In the table, calculated values of the shear modulus and lattice parameter a are given for 10 crystals with the wurtzite structure. The calculations were performed with SIESTA 5.4.2 at the PW91 level.

```json
[
  {"crystal": "BP", "shear modulus (GPa)": 156, "a (Å)": 3.23},
  {"crystal": "WN", "shear modulus (GPa)": 70, "a (Å)": 2.92},
  {"crystal": "GaP", "shear modulus (GPa)": 50, "a (Å)": 3.90},
  {"crystal": "ZnO", "shear modulus (GPa)": 47, "a (Å)": 3.28},
  {"crystal": "AlP", "shear modulus (GPa)": 45, "a (Å)": 3.90},
  {"crystal": "SiSn", "shear modulus (GPa)": 36, "a (Å)": 4.30},
  {"crystal": "InP", "shear modulus (GPa)": 31, "a (Å)": 4.22},
  {"crystal": "ZnSe", "shear modulus (GPa)": 26, "a (Å)": 4.05},
  {"crystal": "MgO", "shear modulus (GPa)": 24, "a (Å)": 3.36},
  {"crystal": "CdSe", "shear modulus (GPa)": 15, "a (Å)": 4.37}
]
```

The shear modulus and the lattice parameter a are found to change in opposite directions in most cases. A departure from this tendency is seen for SiSn and MgO. Although the shear modulus of SiSn (36 GPa) is higher than that of MgO (24 GPa), its lattice parameter a is larger, at 4.30 Å against 3.36 Å.